**Computed lattice parameter c and net spin moment per atom across crystals of space group Pmmm that contain oxygen**

For 7 crystals of space group Pmmm that contain oxygen, the lattice parameter c and net spin moment per atom were calculated with PBEsol using SIESTA, and the table gives the results.

| crystal | c (Å) | net moment per atom (μB) |
|---|---|---|
| SrCaMn2O5 | 5.406 | 0.768 |
| SrCaCo2O5 | 5.408 | 0.557 |
| SrCaCr2O5 | 5.375 | 0.537 |
| HfV3O8 | 6.515 | 0.250 |
| HfNbV2O8 | 6.582 | 0.241 |
| HfNb2VO8 | 6.779 | 0.203 |
| Ba2NbRuO6 | 8.005 | 0.056 |

At 0.768 μB, the net spin moment per atom of SrCaMn2O5 is the largest in the set, and at 0.056 μB, that of Ba2NbRuO6 is the smallest. In most pairs, the crystal with the larger lattice parameter c has the smaller net spin moment per atom. The tendency fails for SrCaMn2O5 and SrCaCr2O5. Although SrCaMn2O5 has the larger lattice parameter c, 5.406 Å against 5.375 Å, its net spin moment per atom of 0.768 μB is larger than the 0.537 μB of SrCaCr2O5. Averaged over the 3 crystals that contain calcium, the net spin moment per atom is 0.621 μB, against 0.188 μB for the rest.